## Band gap, mean nearest-neighbour distance and density for crystals of space group P-43m

The band gap, mean nearest-neighbour distance and density of 10 crystals of space group P-43m were calculated with LDA in Quantum ESPRESSO 7.5 and are listed below.

| crystal | band gap (eV) | mean nearest-neighbour distance (Å) | density (g/cm³) |
|---|---|---|---|
| ScB3N4 | 2.8 | 1.68 | 3.7 |
| SiGe3C4 | 1.7 | 1.91 | 5.4 |
| ScAl3N4 | 3.2 | 1.91 | 3.4 |
| ScGa3N4 | 2.6 | 1.96 | 5.5 |
| Si7C | 0.0 | 2.11 | 2.6 |
| Al4As3N | 0.0 | 2.15 | 3.9 |
| Y4MgP4O | 0.0 | 2.28 | 4.2 |
| BeCd3Te4 | 1.2 | 2.56 | 6.0 |
| In4BiP3 | 0.0 | 2.59 | 5.8 |
| Cd3HgTe4 | 0.2 | 2.78 | 6.5 |

Band gap and mean nearest-neighbour distance mostly run opposite: a larger band gap usually means a smaller mean nearest-neighbour distance. An exception: the band gap of BeCd3Te4 is larger than that of Si7C (1.2 eV against 0.0 eV), but its mean nearest-neighbour distance is larger (2.56 Å against 2.11 Å). Cd3HgTe4 and Al4As3N also depart from the tendency: the band gap of Cd3HgTe4, 0.2 eV, is larger than that of Al4As3N, 0.0 eV, but the mean nearest-neighbour distance of Cd3HgTe4, 2.78 Å, is larger than that of Al4As3N, 2.15 Å. The 3 crystals that contain scandium have a mean band gap of 2.9 eV, the others one of 0.4 eV.